# Table: outward shift of the neighbours and maximum shift of a host atom of cadmium vacancies

This table covers 19 cadmium vacancies. It shows outward shift of the neighbours and maximum shift of a host atom. These were computed with Stillinger-Weber, using LAMMPS 22 Jul 2025.

```
crystal      crystal structure                                                                  defect  mean outward shift of neighbours (Å)  max. shift of a host atom (Å)
Cd3Se2S                   P3m1                              Cd vacancy (site 3 of 6), cell of 35 atoms                                  0.06                          0.072
Cd4Te2SeS                  R3m                     Cd vacancy (next to 1 S and 3 Se), cell of 31 atoms                                  0.05                          0.055
Cd7Te2S5                   R3m                              Cd vacancy (site 2 of 7), cell of 41 atoms                                  0.04                          0.074
Cd5Se2S3                   R3m                              Cd vacancy (site 1 of 5), cell of 29 atoms                                  0.03                          0.040
Cd4SeS3                   Pmm2                              Cd vacancy (next to 4 S), cell of 31 atoms                                  0.02                          0.025
Cd2SeS                    P3m1                     Cd vacancy (next to 3 S and 1 Se), cell of 31 atoms                                  0.02                          0.035
ZnCdTeSe                  P3m1                                            Cd vacancy, cell of 35 atoms                                  0.01                          0.011
CdS                     P6_3mc                              Cd vacancy (site 1 of 2), cell of 31 atoms                                  0.00                          0.001
CdSe               zinc blende                                            Cd vacancy, cell of 31 atoms                                  0.00                          0.000
Cd3SeS2                   P3m1                     Cd vacancy (next to 1 S and 3 Se), cell of 23 atoms                                 -0.04                          0.052
Zn5Cd3Se4S4                 Cm                              Cd vacancy (site 3 of 3), cell of 31 atoms                                 -0.14                          0.346
Zn6Cd2SeS7                P3m1                     Cd vacancy (next to 3 S and 1 Se), cell of 47 atoms                                 -0.29                          0.397
CdHgTeS                   P3m1  Cd vacancy, +0.8% biaxial strain in the (0001) plane, cell of 35 atoms                                 -0.30                          0.494
Cd5SeS4                    R3m                              Cd vacancy (site 5 of 5), cell of 29 atoms                                 -0.32                          0.441
ZnCd5Se3S3                P3m1                              Cd vacancy (site 2 of 5), cell of 35 atoms                                 -0.33                          0.442
Zn2Cd4Se5S                P3m1                              Cd vacancy (site 3 of 4), cell of 35 atoms                                 -0.33                          0.450
Zn3Cd2SeS4                 R3m                              Cd vacancy (site 2 of 2), cell of 29 atoms                                 -0.45                          0.495
ZnCdSe2                   P3m1                              Cd vacancy (site 1 of 2), cell of 31 atoms                                 -0.48                          0.563
Cd4Te3Se                  P3m1                              Cd vacancy (site 4 of 4), cell of 31 atoms                                 -0.54                          0.590
```

Compare maximum shift of a host atom and outward shift of the neighbours. In most cases, the crystal with the larger maximum shift of a host atom has the smaller outward shift of the neighbours. The Cd vacancy in Cd3Se2S and the Cd vacancy in CdSe are one exception. The maximum shift of a host atom of the Cd vacancy in Cd3Se2S is larger (0.072 Å against 0.000 Å). But its outward shift of the neighbours is larger (0.06 Å against 0.00 Å).

The Cd vacancy in Cd4Te2SeS versus the Cd vacancy in CdS is likewise an exception. Maximum shift of a host atom: 0.055 Å for the Cd vacancy in Cd4Te2SeS, 0.001 Å for the Cd vacancy in CdS. So the Cd vacancy in Cd4Te2SeS has the larger maximum shift of a host atom. Outward shift of the neighbours: 0.05 Å for the Cd vacancy in Cd4Te2SeS, 0.00 Å for the Cd vacancy in CdS. So its outward shift of the neighbours is larger. The mean outward shift of the neighbours is -0.29 Å for the 7 crystals that contain zinc, and -0.08 Å for the others.